## Defect formation energy and density of states near the Fermi level in oxygen interstitials

VASP calculations with PBEsol provided the defect formation energy and density of states near the Fermi level of the 12 oxygen interstitials in the table.

```json
[
  {"crystal": "Pt", "crystal structure": "fcc", "defect": "O interstitial, cell of 28 atoms", "defect formation energy (eV)": 2.379, "DOS within 0.4 eV of the Fermi level (states/eV per atom)": 1.35},
  {"crystal": "VO2", "crystal structure": "P4_2/mnm", "defect": "O interstitial, cell of 25 atoms", "defect formation energy (eV)": 2.367, "DOS within 0.4 eV of the Fermi level (states/eV per atom)": 0.51},
  {"crystal": "NbSiC2", "crystal structure": "R3m", "defect": "O interstitial, cell of 29 atoms", "defect formation energy (eV)": -1.340, "DOS within 0.4 eV of the Fermi level (states/eV per atom)": 0.39},
  {"crystal": "ZrTiN2", "crystal structure": "R-3m", "defect": "O interstitial, cell of 29 atoms", "defect formation energy (eV)": 0.625, "DOS within 0.4 eV of the Fermi level (states/eV per atom)": 0.34},
  {"crystal": "Zr2CN", "crystal structure": "R-3m", "defect": "O interstitial, cell of 29 atoms", "defect formation energy (eV)": -0.344, "DOS within 0.4 eV of the Fermi level (states/eV per atom)": 0.21},
  {"crystal": "Al", "crystal structure": "fcc", "defect": "O interstitial, cell of 28 atoms", "defect formation energy (eV)": -3.626, "DOS within 0.4 eV of the Fermi level (states/eV per atom)": 0.38},
  {"crystal": "Ti2N", "crystal structure": "P4_2/mnm", "defect": "O interstitial, cell of 25 atoms", "defect formation energy (eV)": -3.722, "DOS within 0.4 eV of the Fermi level (states/eV per atom)": 0.48},
  {"crystal": "MnO2", "crystal structure": "P4_2/mnm", "defect": "O interstitial, cell of 25 atoms", "defect formation energy (eV)": 7.630, "DOS within 0.4 eV of the Fermi level (states/eV per atom)": 0.34},
  {"crystal": "W3Mo2N5", "crystal structure": "P-6m2", "defect": "O interstitial, cell of 41 atoms", "defect formation energy (eV)": 0.704, "DOS within 0.4 eV of the Fermi level (states/eV per atom)": 0.44},
  {"crystal": "HfTiSi4", "crystal structure": "F222", "defect": "O interstitial, cell of 37 atoms", "defect formation energy (eV)": -1.497, "DOS within 0.4 eV of the Fermi level (states/eV per atom)": 0.32},
  {"crystal": "Te", "crystal structure": "Pm-3m", "defect": "O interstitial, cell of 33 atoms", "defect formation energy (eV)": -0.422, "DOS within 0.4 eV of the Fermi level (states/eV per atom)": 0.56},
  {"crystal": "Sb", "crystal structure": "R-3m", "defect": "O interstitial, cell of 33 atoms", "defect formation energy (eV)": -0.904, "DOS within 0.4 eV of the Fermi level (states/eV per atom)": 0.25}
]
```

The O interstitial in MnO2 has the highest defect formation energy in the table, 7.630 eV. The lowest value, -3.722 eV, belongs to the O interstitial in Ti2N. The defect formation energy does not vary in any consistent way with the density of states near the Fermi level among these crystals.